The table lists the volume per atom and density of 7 crystals of space group P3_121, calculated with PET-MAD-S 1.6+D3(BJ) in UPET. The mean atomic mass is fixed by the formula and does not depend on the calculations.

```
crystal  volume per atom (Å³)  density (g/cm³)  mean atomic mass (u)
SiO2                    12.35            2.692                 20.03
TiO2                    19.60            2.256                 26.62
S                       24.91            2.137                 32.06
GeO2                    13.40            4.323                 34.88
Se                      27.59            4.753                 78.97
CdTe                    30.71            6.489                120.00
Te                      34.91            6.069                127.60
```

Crystals with a larger volume per atom tend to have a higher mean atomic mass. Counter to this, TiO2 combines a larger volume per atom than GeO2 (19.60 Å³ against 13.40 Å³) with a lower mean atomic mass (26.62 u against 34.88 u). Crystals that contain oxygen (3 in the table) average 15.12 Å³ in volume per atom, against 29.53 Å³ for the others.